Calculated density of states near the Fermi level and work function of films with (010) faces

The table below lists the density of states near the Fermi level and work function of 9 films with (010) faces. All values were calculated with PBEsol using SIESTA 5.4.2. These calculations start from structures that had been relaxed with LDA, not with the method used for the values themselves.

| crystal | crystal structure | film | DOS within 0.2 eV of the Fermi level (states/eV per atom) | work function (eV) |
|---|---|---|---|---|
| LiMg2Sn(010) | Cm | 10.0 Å | 0.346 | 2.93 |
| ZrAs2(010) | Pnma | 3.6 Å | 0.390 | 4.31 |
| PdPTe(010) | Cm | 3.6 Å | 0.409 | 4.66 |
| InSb(010) | Pmmn | 11.7 Å | 0.430 | 4.27 |
| NiMo2B2(010) | Immm | 6.7 Å | 0.461 | 5.05 |
| CaHfPt2(010) | Amm2 | 8.5 Å | 0.618 | 3.14 |
| TaVF(010) | Cm | 6.1 Å | 0.793 | 3.35 |
| ScCoSi(010) | Pnma | 7.9 Å | 0.854 | 3.94 |
| TiMo(010) | Cmmm | 18.4 Å | 1.097 | 4.36 |

The work function and the density of states near the Fermi level seem to vary independently of each other in this table.